**Table of volume per atom and formation energy for crystals that contain boron**

The following table holds calculated values. It gives the volume per atom and formation energy for 7 crystals that contain boron. The calculations used PBE in VASP 6.6.1.

| crystal | structure | volume per atom (Å³) | formation energy (eV/atom) |
|---|---|---|---|
| ZrCo3B2 | R-3m | 10.23 | -0.58 |
| Dy2FeNi2B6 | Cmmm | 10.55 | -0.52 |
| NiMoB | Pnma | 10.34 | -0.40 |
| Cr6BC3 | Amm2 | 9.07 | -0.16 |
| Mn7Zn5B3 | Pmma | 11.40 | -0.07 |
| CoB12C2 | R-3m | 7.62 | 0.08 |
| BAs | rock salt | 12.31 | 0.87 |

BAs has the highest formation energy in the table, at 0.87 eV/atom. ZrCo3B2 has the lowest, at -0.58 eV/atom. Sorting these crystals by formation energy gives no clear pattern in the volume per atom. One should expect PBE to give slightly large volumes. The densities then come out slightly low.